For 11 point defects in crystals that contain tellurium, the table reports the maximum gap near the Fermi level and change in volume per atom as calculated with PBEsol in VASP.

| crystal | crystal structure | defect | max. gap near the Fermi level (eV) | change in volume (%) |
|---|---|---|---|---|
| LaTeCl | P4/nmm | 25% Ba | 0.7 | 3.363 |
| MgCdTe2 | P-4m2 | I-doped, cell of 32 atoms | 1.3 | 2.074 |
| Mg2ZnCdTe4 | Cm | 25% In | 0.5 | 2.002 |
| ZnTe | P6_422 | I-doped, cell of 24 atoms | 0.6 | 1.522 |
| Mg2Cd2Te3Se | Cm | 12.5% In | 0.8 | 1.016 |
| In2HgTe4 | I-4 | 10% Zr | 0.6 | 0.752 |
| MgTe | I4/mmm | 6.25% Sb, +1.5% biaxial strain in the (001) plane | 0.5 | 0.565 |
| Ge4SnTe5 | Cm | Sb-doped, cell of 30 atoms | 0.3 | −1.152 |
| LaCuTeO | P4/nmm | As-doped, cell of 32 atoms | 1.0 | −1.344 |
| Li2Te | antifluorite | 6.25% As | 2.2 | −1.445 |
| NaBiTe2 | R3m | 25% Mg | 0.3 | −7.323 |

The table reveals no clear link between the maximum gap near the Fermi level and the change in volume per atom.